**Ionisation energy and band gap of films that contain lead**

The ionisation energy and band gap below were calculated for 19 films that contain lead with HSE06@PBE, using GPAW 26.7.0. The structures were relaxed beforehand with PBE, a different method.

```
crystal          crystal structure    film  ionisation energy (eV)  band gap (eV)
PbF2(111)                 fluorite  13.8 Å                   7.865            5.7
MgBe2Pb2S5(100)               C2/m   6.4 Å                   5.817            1.3
Si3Pb2C5(100)                   C2  15.0 Å                   4.388            1.4
PbSe(001)                rock salt   9.3 Å                   4.821            1.2
Pb2O3(010)                  P2_1/c   5.8 Å                   6.527            2.2
Pb3Te2Se(10-10)              P-3m1  15.8 Å                   4.920            1.1
PbCO3(001)                    Pnma  12.8 Å                   7.322            5.0
Si5PbC6(10-10)                P31m   9.6 Å                   6.358            2.3
PbS(001)                 rock salt  12.1 Å                   4.876            1.8
CsPbBr3(100)                I4/mcm   8.3 Å                   6.637            3.4
Pb2TeS(110)                 P4/mmm  12.6 Å                   4.757            1.0
SrPbTe2(11-20)                R-3m   7.1 Å                   4.401            1.1
SnPb2S3(110)                I4/mmm   6.0 Å                   4.743            2.0
MgPbSeS(11-20)                 R3m   6.1 Å                   5.001            1.4
WPbO4(001)                  I4_1/a   9.2 Å                   8.148            4.7
MoPbO4(001)                 I4_1/a   9.2 Å                   8.021            4.1
CaPbB4C4(100)                 I422   5.4 Å                   4.906            1.2
Pb3SeS2(110)                I4/mmm   6.1 Å                   4.813            1.9
Pb2SeS(110)                   P4mm   9.2 Å                   4.916            1.4
```

Where the band gap is larger, the ionisation energy is usually higher too. Compare SnPb2S3(110) and Pb3Te2Se(10-10): the band gap of SnPb2S3(110) is larger (2.0 eV against 1.1 eV), but its ionisation energy is lower (4.743 eV against 4.920 eV). Pb3SeS2(110) also deviates. Its band gap of 1.9 eV is larger than the 1.3 eV of MgBe2Pb2S5(100), but its ionisation energy of 4.813 eV is lower than the 5.817 eV of MgBe2Pb2S5(100). The 4 crystals that contain oxygen have a mean ionisation energy of 7.505 eV, the others one of 5.281 eV. The highest ionisation energy belongs to WPbO4(001) at 8.148 eV, the lowest ionisation energy to Si3Pb2C5(100) at 4.388 eV.